The table below holds band gap, electron affinity, ionisation energy and surface energy for 11 films with (100) faces. All values were calculated with PBEsol using VASP 6.6.1.

```
crystal         crystal structure    film  band gap (eV)  electron affinity (eV)  ionisation energy (eV)  surface energy (J/m²)
NaScZn4N4(100)               P2/m  11.5 Å           0.80                   2.882                   3.679                    0.8
Sc3In2N5(100)                C2/m  14.0 Å           0.26                   3.585                   3.849                    2.9
Si3GeC2(100)                   C2  14.9 Å           0.19                   4.977                   5.171                    1.5
Ga2InP3(100)                 Imm2   7.9 Å           1.19                   4.115                   5.305                    0.8
AlInO3(100)                  C2/m  12.6 Å           2.54                   4.160                   6.704                    0.5
LiZnPS4(100)                  I-4   5.7 Å           2.67                   3.649                   6.314                    0.3
Pb4TeSeS2(100)               C2/m  21.1 Å           0.53                   4.597                   5.129                    0.5
Mg3Br4F2(100)              I4/mmm   3.9 Å           2.62                   4.142                   6.762                    0.3
Ga2In3P5(100)               I-4m2   8.0 Å           1.10                   4.083                   5.184                    0.7
HfSiO4(100)                P4/nbm   7.5 Å           3.97                   3.566                   7.538                    1.0
Ga5P4N(100)                  Imm2   3.7 Å           2.02                   3.779                   5.802                    0.6
```

Crystals with a higher ionisation energy mostly have a larger band gap as well. Exception: Si3GeC2(100) has the higher ionisation energy (5.171 eV vs 3.679 eV for NaScZn4N4(100)), but its band gap is smaller (0.19 eV vs 0.80 eV). Range of ionisation energy: from 3.679 eV for NaScZn4N4(100) to 7.538 eV for HfSiO4(100). 3 crystals contain nitrogen. Their mean ionisation energy is 4.443 eV, against 6.013 eV for the rest.